## Calculated elastic constant C44, band gap, elastic constant C12 and density of states near the Fermi level of crystals of space group Fm-3m

The table gives elastic constant C44, band gap, elastic constant C12 and density of states near the Fermi level for 13 crystals of space group Fm-3m, calculated with PBE in GPAW.

\begin{tabular}{lrrrr}
\hline
crystal & C44 (GPa) & band gap (eV) & C12 (GPa) & DOS within 0.2 eV of the Fermi level (states/eV per atom) \\
\hline
Ba2TiNbO6 & 100 & 0.0 & 99.4 & 0.22 \\
AlCu3 & 101 & 0.0 & 129.2 & 0.27 \\
Li3Pb & 32 & 0.0 & 22.2 & 0.33 \\
Li3Ag & 20 & 0.0 & 25.6 & 0.38 \\
Li3Ga & 30 & 0.0 & 23.0 & 0.40 \\
TaFe3 & 110 & 0.0 & 174.4 & 0.52 \\
Cs2MoCl6 & 5 & 0.0 & 7.7 & 0.76 \\
Sr3In & 14 & 0.0 & 15.3 & 0.76 \\
Fe3Sn & 94 & 0.0 & 138.6 & 0.89 \\
K2WCl6 & 7 & 0.0 & 9.7 & 1.22 \\
Rb2WCl6 & 7 & 0.0 & 7.9 & 1.34 \\
Cs2WCl6 & 5 & 0.0 & 6.6 & 1.47 \\
Ti3Ta & 35 & 0.0 & 119.4 & 1.98 \\
\hline
\end{tabular}

The elastic constant C12 ranges from 6.6 GPa for Cs2WCl6 to 174.4 GPa for TaFe3. A higher elastic constant C12 tends to go with a higher elastic constant C44, though not in every case.

Not every pair follows the tendency. Li3Ag has a higher elastic constant C12 than Li3Pb (25.6 GPa and 22.2 GPa), but its elastic constant C44 is lower (20 GPa and 32 GPa). Among the crystals, the 4 that contain chlorine average 8.0 GPa in elastic constant C12. The others average 83.0 GPa. The elastic constant C12 decreases step by step in K2WCl6 9.7 GPa, Rb2WCl6 7.9 GPa, Cs2WCl6 6.6 GPa, a series in which one element descends one group.